**A table of outward shift of the neighbours, defect formation energy and maximum shift of a host atom for point defects in crystals that contain silicon**

This table covers 9 point defects in crystals that contain silicon. The outward shift of the neighbours, defect formation energy and maximum shift of a host atom shown for each were computed with PET-OMat-S, and the runs were done in UPET.

\begin{tabular}{lrrrrr}
\hline
crystal & crystal structure & defect & mean outward shift of neighbours (Å) & defect formation energy (eV) & max. shift of a host atom (Å) \\
\hline
SiGe & Cm & Ge vacancy (site 6 of 6), cell of 23 atoms & -0.2 & 2.4 & 0.33 \\
CoNi3Si8 & P4/mmm & Co vacancy, cell of 47 atoms & -0.1 & 3.0 & 0.12 \\
YNbBe2Si2 & P-3m1 & Be-on-Si antisite, cell of 24 atoms & -0.1 & 1.0 & 0.07 \\
ZrTi3Si8 & Amm2 & Si vacancy (next to 2 Si, 4 Ti and 2 Zr), cell of 35 atoms & 0.0 & 1.0 & 0.40 \\
Cr2MoSi6 & C222 & Cr vacancy, cell of 35 atoms & 0.0 & 2.6 & 0.08 \\
Si3Ge3C2 & R3m & Si-on-Ge antisite (next to 4 Si), cell of 32 atoms & 0.0 & -0.3 & 0.04 \\
Si7Ge5 & P3m1 & Ge-on-Si antisite (site 2 of 7), cell of 36 atoms & 0.0 & 0.0 & 0.05 \\
Si3Ge4Sn & Pm & Ge-on-Si antisite (next to 1 Ge and 3 Si), cell of 32 atoms & 0.0 & -0.1 & 0.05 \\
TiIrSi & Pnma & Si-on-Ir antisite, cell of 24 atoms & 0.1 & 1.9 & 0.11 \\
\hline
\end{tabular}

On the whole, a larger maximum shift of a host atom goes with a higher defect formation energy, but not in every case. One exception is the Si vacancy in ZrTi3Si8, with a maximum shift of a host atom of 0.40 Å and a defect formation energy of 1.0 eV, compared with the Cr vacancy in Cr2MoSi6, with a maximum shift of a host atom of 0.08 Å and a defect formation energy of 2.6 eV. Its maximum shift of a host atom is larger, but its defect formation energy is lower. In this table, the Co vacancy in CoNi3Si8 has the highest defect formation energy, at 3.0 eV, and the Si-on-Ge antisite in Si3Ge3C2 the lowest, at -0.3 eV. All defects here are neutral. Their energies refer to atoms exchanged with the pure elements.